### Films that contain arsenic and their calculated electron affinity and band gap

For 14 films that contain arsenic, the electron affinity and band gap given below were calculated at the PBE level using GPAW 26.7.0.

| crystal | crystal structure | film | electron affinity (eV) | band gap (eV) |
|---|---|---|---|---|
| AlGaSbAs(11-20) | R3m | 6.3 Å | 4.8 | 0.153 |
| Ga2BAs3(100) | Imm2 | 5.7 Å | 4.8 | 0.232 |
| AlInSbAs(11-20) | R3m | 6.5 Å | 4.7 | 0.238 |
| Al2In3As4P(010) | Cm | 6.3 Å | 4.6 | 0.561 |
| CdSiAs2(110) | I-42d | 6.3 Å | 4.6 | 0.468 |
| Al3AsP2(010) | Imm2 | 17.8 Å | 4.5 | 1.004 |
| GaAs(11-20) | wurtzite | 6.1 Å | 4.4 | 0.915 |
| GaIn5As6(010) | Cm | 13.0 Å | 4.3 | 0.487 |
| Al2B3As5(100) | C2 | 4.1 Å | 4.3 | 0.252 |
| AlGaInAs3(010) | Imm2 | 10.4 Å | 4.2 | 0.808 |
| Al2GaAs3(100) | I-4m2 | 8.1 Å | 4.1 | 1.139 |
| Al2InAs3(11-20) | P3m1 | 8.3 Å | 4.0 | 1.209 |
| In2SbAs(11-20) | P3m1 | 9.0 Å | 4.0 | 0.894 |
| AlAs(110) | zinc blende | 4.1 Å | 3.7 | 1.944 |

A larger electron affinity is, for the most part, accompanied by a smaller band gap. The tendency does not hold for Al2In3As4P(010) compared with Al2B3As5(100). Although the electron affinity of Al2In3As4P(010) is larger, 4.6 eV as opposed to 4.3 eV, its band gap of 0.561 eV is larger than the 0.252 eV of Al2B3As5(100).